For 8 crystals of two elements, we calculated the elastic constant C44 and density. The calculations used PBE and were carried out in SIESTA.

| crystal | C44 (GPa) | density (g/cm³) |
|---|---|---|
| SrSe (rock salt) | 21 | 4.40 |
| CoSi2 (fluorite) | 84 | 4.91 |
| MgAg (CsCl type) | 54 | 5.89 |
| TiCu (CsCl type) | 74 | 6.35 |
| MoP (WC type) | 167 | 7.20 |
| Hf3N4 (Fd-3m) | 112 | 10.47 |
| TaAs (I4_1md) | 87 | 11.95 |
| YPt2 (cubic Laves) | 95 | 14.00 |

The density is highest for YPt2 (14.00 g/cm³) and lowest for SrSe (4.40 g/cm³). Crystals with a higher density tend to have a higher elastic constant C44 as well. TaAs and MoP break the pattern. The density of TaAs, 11.95 g/cm³, is higher than the 7.20 g/cm³ of MoP. Even so, its elastic constant C44 is lower: 87 GPa against 167 GPa.